The table holds 9 crystals with the half-Heusler structure. It lists their band gap, formation energy and lattice parameter a. SIESTA 5.4.2 was used to compute these with AM05.

\begin{tabular}{lrrr}
\hline
crystal & band gap (eV) & formation energy (eV/atom) & a (Å) \\
\hline
ZrNF & 3.14 & -2.479 & 5.170 \\
TiNiGe & 0.69 & -0.689 & 5.584 \\
VCoSi & 0.54 & -0.602 & 5.367 \\
TiNiSb & 0.00 & -0.453 & 5.878 \\
NbNiSi & 0.00 & -0.414 & 5.613 \\
TaNiSi & 0.00 & -0.368 & 5.604 \\
TiRuSb & 0.00 & -0.366 & 6.115 \\
TiFeSb & 0.00 & -0.330 & 5.885 \\
NaBeAs & 1.71 & -0.028 & 5.785 \\
\hline
\end{tabular}

Of all crystals here, TiRuSb has the largest lattice parameter a. Its value is 6.115 Å. The smallest lattice parameter a is that of ZrNF, at 5.170 Å. The lattice parameter a mostly grows with the formation energy. A few crystals may break this pattern. TaNiSi and TiNiSb go against this tendency. TaNiSi has the higher formation energy, -0.368 eV/atom against -0.453 eV/atom. Yet its lattice parameter a is smaller, 5.604 Å against 5.878 Å. The mean lattice parameter a is 5.959 Å for the 3 crystals that contain antimony. It is 5.521 Å for the others.